**Calculated distance to the site's neighbours and change in volume per atom for point defects in crystals that contain arsenic**

This table contains calculated values of distance to the site's neighbours and change in volume per atom for 9 point defects in crystals that contain arsenic. The calculations used PET-OMat-S+D3(BJ) and were carried out in UPET.

\begin{tabular}{lrrrr}
\hline
crystal & crystal structure & defect & mean distance to neighbours (Å) & change in volume (\%) \\
\hline
Ga3In2As5 & R3m & Cd-doped, cell of 30 atoms & 2.59 & -0.470 \\
Al4SbAs3 & Cm & Cd-doped, +1.2\% biaxial strain in the (10-10) plane, cell of 32 atoms & 2.63 & 0.272 \\
AlGa2Sb2As & Cmc2\_1 & 25\% Te & 2.75 & 1.896 \\
In2AsP & P3m1 & 8.33\% Si & 2.55 & -0.196 \\
RuAs2 & Pnnm & Ir-doped, cell of 24 atoms & 2.49 & 0.234 \\
Ga3As2P & P3m1 & N-doped, cell of 36 atoms & 2.08 & -2.709 \\
GaIn4AsP4 & R3m & Se-doped, cell of 30 atoms & 2.72 & 1.292 \\
Al2In2As3P & R3m & Ge-doped, cell of 32 atoms & 2.53 & 0.478 \\
Al3Sb2As & P3m1 & Sn-doped, cell of 36 atoms & 2.61 & 0.095 \\
\hline
\end{tabular}

The largest value of distance to the site's neighbours is found for AlGa2Sb2As with 25% Te, the smallest for N-doped Ga3As2P. The two values are 2.75 Å and 2.08 Å. Crystals with a larger change in volume per atom mostly have a larger distance to the site's neighbours as well.

Compare Ir-doped RuAs2 (change in volume per atom 0.234 %, distance to the site's neighbours 2.49 Å) with Cd-doped Ga3In2As5 (change in volume per atom -0.470 %, distance to the site's neighbours 2.59 Å). Here the crystal with the larger change in volume per atom has the smaller distance to the site's neighbours. Ge-doped Al2In2As3P and Sn-doped Al3Sb2As also run counter to the tendency. Of the two, Ge-doped Al2In2As3P has the larger change in volume per atom (0.478 % versus 0.095 %), while its distance to the site's neighbours is smaller (2.53 Å versus 2.61 Å). The 3 crystals that contain antimony have a mean distance to the site's neighbours of 2.66 Å. The others have a mean of 2.49 Å.